This entry collects distance to the site's neighbours and density of states near the Fermi level of 9 point defects in crystals that contain selenium. We calculated everything with LDA, using GPAW 26.7.0.

| crystal | crystal structure | defect | mean distance to neighbours (Å) | DOS within 0.4 eV of the Fermi level (states/eV per atom) |
|---|---|---|---|---|
| ZrTiSe4 | P2/m | 25% Bi, −1.5% biaxial strain in the (100) plane | 2.9559 | 0.55 |
| NbW3SeS7 | P3m1 | 14.3% Sb | 2.8720 | 0.33 |
| Bi3Se4 | – | S-doped, sheet, cell of 28 atoms | 2.6996 | 0.32 |
| TaNbSe2S2 | P3m1 | 25% As | 2.6740 | 0.74 |
| Bi2Se | P-3m1 | 12.5% Fe | 2.6562 | 0.63 |
| GeSeS | P-3m1 | 12.5% In | 2.6341 | 0.25 |
| Hf3TaSe5S3 | – | 16.7% Cl, sheet | 2.5923 | 0.31 |
| PdSe2 | Pa-3 | 25% Cu | 2.5101 | 0.56 |
| NbSe2 | – | 12.5% P, sheet | 2.4056 | 0.48 |

Density of states near the Fermi level and distance to the site's neighbours look unrelated in this set, at least as far as we can tell from the table. The distance to the site's neighbours runs from 2.4056 Å for NbSe2 with 12.5% P up to 2.9559 Å for ZrTiSe4 with 25% Bi.